Calculated ionisation energy, electron affinity and band gap of sheets that contain selenium

Below are ionisation energy, electron affinity and band gap of 9 sheets that contain selenium, all computed with LDA using GPAW. Structures were relaxed beforehand with PBE+D3(BJ).

```
crystal              form  ionisation energy (eV)  electron affinity (eV)  band gap (eV)
P2Se3        single layer                   5.355                   3.498            1.9
Sb4Te5Se         2 layers                   4.806                   4.416            0.4
GaSe             4 layers                   5.400                   4.468            0.9
BiSb5Te6Se3      2 layers                   4.888                   4.478            0.4
SbAsTe2Se        2 layers                   5.030                   4.547            0.5
Pt3Se4S2         2 layers                   5.239                   4.934            0.3
Y2Te2Se      single layer                   5.900                   5.162            0.7
GeSn2Se6         2 layers                   5.772                   5.600            0.2
HfSe2            2 layers                   6.276                   5.886            0.4
```

Values of electron affinity run from 3.498 eV (P2Se3) up to 5.886 eV (HfSe2). Crystals whose electron affinity is larger tend to have a higher ionisation energy as well. An exception: BiSb5Te6Se3 has the larger electron affinity (4.478 eV against 3.498 eV for P2Se3) but a lower ionisation energy (4.888 eV against 5.355 eV). Compared with GaSe, SbAsTe2Se too has a larger electron affinity (4.547 eV to 4.468 eV) and yet a lower ionisation energy (5.030 eV to 5.400 eV).